**Calculated values of volume per atom and minimum direct gap for crystals that contain tantalum**

The volume per atom and minimum direct gap of 9 crystals that contain tantalum were computed at the rev-vdW-DF2 level with VASP. The table below gives the results.

```
crystal	structure	volume per atom (Å³)	minimum direct gap (eV)
TaNbN2	Imm2	10.9	0.606
TaPb2SbO6	Pmm2	16.3	1.136
TaSn2SbO6	Pmm2	15.9	1.181
TaSn2SbO6	Amm2	16.5	1.313
K2TaNbO6	R3m	13.1	1.950
LaTaPb2O6	Pmm2	17.3	2.013
Ba2TaBiO6	Pmm2	17.7	2.332
TaPb3PO8	R3m	15.0	2.915
TaAlO4	P-4m2	9.9	2.997
```

No clear relation between the volume per atom and the minimum direct gap appeared in this table.